# The mean nearest-neighbour distance and density of states near the Fermi level of films that contain silicon compared

The table below lists the mean nearest-neighbour distance and density of states near the Fermi level of 9 films that contain silicon, all calculated with PBEsol in the unnamed plane-wave code.

| crystal | crystal structure | film | mean nearest-neighbour distance (Å) | DOS within 0.2 eV of the Fermi level (states/eV per atom) |
|---|---|---|---|---|
| Ti2SiGe(010) | C2/m | 5.4 Å | 2.62 | 0.889 |
| TiSiGe(010) | – | 9 Å, Ge at the surface | 2.54 | 0.857 |
| W3Si4Ge2(010) | C2/m | 4.6 Å | 2.52 | 0.523 |
| NbMoSi4(0001) | – | 9 Å, Mo at the surface | 2.51 | 0.640 |
| IrRuSi2(110) | – | 15 Å, Ru at the surface | 2.46 | 0.463 |
| Pt4Si2GeSn(100) | – | 7 Å, Sn at the surface | 2.43 | 0.385 |
| NiPdSiGe(001) | P2_1/m | 12.0 Å | 2.34 | 0.390 |
| CoRuSi2(001) | P2_1 | 4.6 Å | 2.33 | 0.727 |
| Si6GeC(11-20) | R3m | 7.4 Å | 2.17 | 0.252 |

The mean nearest-neighbour distance ranges from 2.17 Å for Si6GeC(11-20) up to 2.62 Å for Ti2SiGe(010). There is a general tendency for the mean nearest-neighbour distance to be larger in crystals whose density of states near the Fermi level is higher, even if not every pair follows it. A case that runs against it is CoRuSi2(001), whose density of states near the Fermi level of 0.727 states/eV per atom exceeds the 0.463 states/eV per atom of IrRuSi2(110), while its mean nearest-neighbour distance of 2.33 Å is smaller than the value for IrRuSi2(110), 2.46 Å.